The table below lists the volume per atom, maximum zone-centre phonon frequency without LO shift, minimum optical phonon frequency and density of states near the Fermi level of 15 crystals of two elements, calculated with r2SCAN in the unnamed code.

```
crystal    structure  volume per atom (Å³)  max. phonon at Γ, no LO shift (cm⁻¹)  min. optical phonon at Γ (cm⁻¹)  DOS within 0.2 eV of the Fermi level (states/eV per atom)
Zr3Sn          Fm-3m                  22.1                                   180                              122                                                      1.505
RhRu            R-3m                  13.6                                   206                              121                                                      0.976
Re3Ge          Pm-3n                  14.7                                   212                              -68                                                      0.894
RuW          WC type                  14.7                                   158                              116                                                      0.754
LuNi2    cubic Laves                  14.3                                   287                              117                                                      0.595
TiGa3     Cu3Au type                  15.4                                   249                              146                                                      0.516
Ga4Ni         I4/mmm                  16.7                                   244                               81                                                      0.399
In2Cu      CdI2 type                  20.5                                   174                               58                                                      0.324
MgGa3     Cu3Au type                  17.7                                   231                               96                                                      0.324
WSi2            Fddd                  13.4                                   404                              169                                                      0.255
AlPt            R-3m                  14.8                                   311                              165                                                      0.248
ReO3          P6_322                  11.3                                   916                              203                                                      0.210
In2O3          P-4m2                  14.1                                   623                             -105                                                      0.193
Si7Pb            R3m                  22.2                                   491                               50                                                      0.110
Ge3Sn           P2/m                  25.8                                   280                               41                                                      0.045
```

Among these crystals, ReO3 has the highest maximum zone-centre phonon frequency without LO shift, at 916 cm⁻¹, and RuW the lowest, at 158 cm⁻¹. The table shows a tendency for the density of states near the Fermi level to be lower in crystals whose maximum zone-centre phonon frequency without LO shift is higher. One counterexample is LuNi2, whose maximum zone-centre phonon frequency without LO shift of 287 cm⁻¹ is higher than that of In2Cu (174 cm⁻¹). Its density of states near the Fermi level of 0.595 states/eV per atom is nevertheless higher than the 0.324 states/eV per atom found for In2Cu. A further exception is WSi2 against Ge3Sn: its maximum zone-centre phonon frequency without LO shift is higher (404 cm⁻¹ against 280 cm⁻¹), yet its density of states near the Fermi level is higher (0.255 states/eV per atom against 0.045 states/eV per atom).

Where the table shows a negative phonon frequency, the mode is imaginary. This implies that the structure is not a stable one as it stands.